Calculated minimum optical phonon frequency, density and maximum zone-centre phonon frequency without LO shift of crystals of space group Pmm2 that contain tin

We calculated the minimum optical phonon frequency, density and maximum zone-centre phonon frequency without LO shift of 13 crystals of space group Pmm2 that contain tin with PET-OMat-S, using UPET. The values are collected below.

| crystal | min. optical phonon at Γ (cm⁻¹) | density (g/cm³) | max. phonon at Γ, no LO shift (cm⁻¹) |
|---|---|---|---|
| V2SiSnH2 | -236.74 | 6.1 | 1497.46 |
| NiAg5Sn2 | 12.50 | 9.5 | 155.96 |
| In3Cu2Ag2Sn | 23.74 | 8.2 | 167.29 |
| NiCu2Ag3Sn2 | 29.56 | 9.3 | 183.18 |
| CuAg5Sn2 | 30.98 | 9.3 | 147.16 |
| La2Al3Sn | 40.08 | 5.1 | 390.49 |
| Cu2AgSn | 44.03 | 9.0 | 184.54 |
| In3Ni2Cu2Sn | 44.17 | 8.5 | 210.24 |
| GaCuAg5Sn | 46.77 | 9.3 | 158.83 |
| Si3Ge4Sn | 58.41 | 4.3 | 389.92 |
| CuPd5Sn2 | 65.01 | 10.7 | 197.57 |
| ZnSnAsP | 67.71 | 4.9 | 301.25 |
| NbSiSnC | 69.78 | 6.0 | 799.48 |

Sorting by density roughly reverses the order by maximum zone-centre phonon frequency without LO shift: a higher density mostly goes with a lower maximum zone-centre phonon frequency without LO shift. Compare V2SiSnH2 and Si3Ge4Sn: the density of V2SiSnH2 is higher (6.1 g/cm³ against 4.3 g/cm³), while its maximum zone-centre phonon frequency without LO shift of 1497.46 cm⁻¹ is higher than the 389.92 cm⁻¹ of Si3Ge4Sn. The same happens for CuPd5Sn2 compared with In3Cu2Ag2Sn. With 10.7 g/cm³ against 8.2 g/cm³, CuPd5Sn2 has the higher density of the two, while its maximum zone-centre phonon frequency without LO shift (197.57 cm⁻¹) is higher than that of In3Cu2Ag2Sn (167.29 cm⁻¹). Of all entries, CuPd5Sn2 reaches the highest density with 10.7 g/cm³, while Si3Ge4Sn stays at 4.3 g/cm³, the lowest value listed. The density hardly separates V2SiSnH2 (6.1 g/cm³) from NbSiSnC (6.0 g/cm³). The maximum zone-centre phonon frequency without LO shift does, at 1497.46 cm⁻¹ against 799.48 cm⁻¹. The table lists imaginary phonon frequencies as negative numbers. Where one appears, the structure is not stable in this form.